### Calculated minimum direct gaps for crystals of four elements

We calculate the minimum direct gaps of 8 crystals of four elements with PBE, running CP2K 2026.2, and collect the results in this table. The calculations start from structures already relaxed with PBEsol. The mean atomic mass column needs only the formula of each crystal, not a calculation.

| crystal | minimum direct gap (eV) | mean atomic mass (u) |
|---|---|---|
| Rb2LiInCl6 (P4/mmm) | 1.399 | 50.54 |
| SrHfAl2O6 (P4/mmm) | 2.854 | 41.61 |
| YAlIn2N4 (I4/mmm) | 0.700 | 50.19 |
| Na4TiP2O9 (Cmme) | 2.837 | 21.61 |
| Ge4Sn2Te3Se3 (Cm) | 0.244 | 95.64 |
| YSc2InN4 (P2/m) | 0.775 | 43.71 |
| BaTiB2O6 (R-3) | 2.545 | 30.28 |
| Al6SbAs3P2 (P31m) | 1.750 | 47.53 |

In most cases, a crystal whose minimum direct gap is larger has a lower mean atomic mass. Rb2LiInCl6 breaks the pattern relative to YAlIn2N4. Its minimum direct gap is larger (1.399 eV against 0.700 eV), while its mean atomic mass is higher (50.54 u against 50.19 u). At 2.854 eV, the minimum direct gap of SrHfAl2O6 is the largest in the table. Ge4Sn2Te3Se3 sits at the other end with 0.244 eV.

Whether all of these crystals can be made lies outside what these calculations show. Some are known only on paper.